### Table of mean nearest-neighbour distance, surface energy and electron affinity for a set of films with (010) faces

Calculations with PBE in GPAW have now been completed for 9 films with (010) faces, and the table presents the resulting mean nearest-neighbour distance, surface energy and electron affinity.

```
crystal         crystal structure    film  mean nearest-neighbour distance (Å)  surface energy (J/m²)  electron affinity (eV)
Ga2In3As5(010)                 Cm   6.4 Å                                 2.56                   0.51                   4.492
ScNbSi2(010)               Pmn2_1  13.9 Å                                 2.52                   1.79                   2.173
AlGa5As6(010)                  Cm   6.1 Å                                 2.48                   0.60                   4.750
Al2GaAs3(010)                Imm2  18.3 Å                                 2.48                   0.74                   4.157
AlGa4As5(010)                  Cm   4.1 Å                                 2.43                   0.47                   3.683
Sc2AlInN4(010)               C2/m   6.4 Å                                 2.02                   1.96                   3.450
Ag2O3(010)                   Fdd2   9.7 Å                                 1.99                   0.98                   6.396
Ge2SiN4(010)               P2_1/m   6.1 Å                                 1.75                   2.05                   4.936
KYC4(010)                    C2/m   3.9 Å                                 1.74                   0.42                   2.827
```

Of the crystals in the table, Ge2SiN4(010) has the highest surface energy, at 2.05 J/m², and KYC4(010) the lowest, at 0.42 J/m². A comparison of surface energy and electron affinity across the table reveals no clear trend. Averaged over the 4 crystals that contain gallium, the surface energy is 0.58 J/m². For the remaining crystals the mean is 1.44 J/m².